Calculations with PBE in VASP gave the surface energy, density of states near the Fermi level and work function of 9 films with (10-10) faces, which are listed in the table.

| crystal | crystal structure | film | surface energy (J/m²) | DOS within 0.2 eV of the Fermi level (states/eV per atom) | work function (eV) |
|---|---|---|---|---|---|
| La2Sn(10-10) | P6_3/mmc | 9.8 Å | 0.824 | 1.2 | 3.180 |
| Nb2C(10-10) | CdI2 type | 13.6 Å | 3.039 | 0.7 | 3.254 |
| HfNi2Sb(10-10) | P6_3/mmc | 7.3 Å | 1.851 | 0.6 | 3.917 |
| TaN(10-10) | P-62m | 6.0 Å | 3.257 | 0.6 | 3.695 |
| VWN2(10-10) | P-3m1 | 9.7 Å | 2.075 | 0.5 | 4.382 |
| MgIn5(10-10) | P-62m | 10.1 Å | 0.351 | 0.5 | 3.944 |
| ZnNiSn2(10-10) | P-3m1 | 11.0 Å | 0.735 | 0.5 | 4.293 |
| CrTe(10-10) | NiAs type | 10.7 Å | 0.417 | 0.5 | 4.469 |
| Ta2VC3(10-10) | P-3m1 | 8.1 Å | 3.184 | 0.4 | 4.174 |

CrTe(10-10) had the largest work function, at 4.469 eV, and La2Sn(10-10) the smallest, at 3.180 eV. The density of states near the Fermi level mostly fell as the work function rose across the table. Against this, CrTe(10-10) had a larger work function than Ta2VC3(10-10) (4.469 eV and 4.174 eV), while its density of states near the Fermi level was higher (0.5 states/eV per atom and 0.4 states/eV per atom).